Surface energy and work function of films that contain gold

To get a feel for how such data can be read, we start from a table of 9 films that contain gold. Their surface energy and work function were calculated with PBE in Quantum ESPRESSO 7.5.

```
crystal         crystal structure    film  surface energy (J/m²)  work function (eV)
LiAuO(100)                 I4/mmm  13.8 Å                   1.60               5.878
AuPt(10-10)                  R-3m   6.6 Å                   1.23               5.521
Cu2Au(11-20)            CdI2 type   4.2 Å                   1.17               4.728
ScAuGe(100)                P4/nmm   4.8 Å                   0.66               3.890
NiAuSb2(11-20)              P-3m1   8.4 Å                   0.58               4.557
In8CuAu(010)                 C222  11.9 Å                   0.38               3.885
Tl2Au(101)                 I4/mcm   9.1 Å                   0.27               3.613
AuPdSn8(010)                 C222   5.9 Å                   0.26               4.131
NiAuSn8(010)                 C222   5.8 Å                   0.24               4.181
```

If we sort the table by surface energy, LiAuO(100) comes out on top with 1.60 J/m², and NiAuSn8(010) sits at the bottom with 0.24 J/m². The work function and the surface energy generally go up together here: where the work function is larger, the surface energy is usually higher too. Not every pair follows the trend, however. NiAuSn8(010) has a larger work function than In8CuAu(010), with 4.181 eV compared with 3.885 eV, but its surface energy of 0.24 J/m² is lower than the 0.38 J/m² of In8CuAu(010).